**On the longitudinal speed of sound, lattice parameter a and bulk modulus of crystals of space group P1**

The table lists the longitudinal speed of sound, lattice parameter a and bulk modulus of 12 crystals of space group P1, calculated with MACE-MPA-0+D3(BJ) in MACE.

| crystal | longitudinal speed of sound (km/s) | a (Å) | bulk modulus (GPa) |
|---|---|---|---|
| Al4In2WO12 | 6.587 | 5.7761 | 181.44 |
| Ca2Al7GaO14 | 7.440 | 5.4779 | 111.41 |
| Ti2SiGeN4O2 | 5.475 | 5.1599 | 52.96 |
| ZrSi3Ge2O12 | 4.399 | 5.1257 | 36.30 |
| CaAlGa3O7 | 6.110 | 5.5959 | 99.79 |
| NaCa2LiSi2H2O8 | 7.123 | 5.3737 | 76.98 |
| Al5In3O12 | 7.689 | 5.0204 | 203.36 |
| AlIn5WO12 | 5.908 | 6.0487 | 164.56 |
| AlGa5In2O12 | 6.227 | 6.2686 | 142.60 |
| Mg3ZnSi2Ge2O12 | 7.190 | 5.0987 | 119.37 |
| MgZn3Si2Ge2O12 | 5.155 | 5.2668 | 67.09 |
| Li2SnS2O | 4.457 | 5.8985 | 42.45 |

Where the bulk modulus was higher, the longitudinal speed of sound was usually higher too. One exception was AlIn5WO12: its bulk modulus was higher than that of NaCa2LiSi2H2O8 (164.56 GPa against 76.98 GPa), yet its longitudinal speed of sound was lower (5.908 km/s against 7.123 km/s). For the crystals that contain aluminium, 6 in all, the mean longitudinal speed of sound came to 6.660 km/s. The others averaged 5.633 km/s. The longitudinal speed of sound ranged from 4.399 km/s for ZrSi3Ge2O12 to 7.689 km/s for Al5In3O12.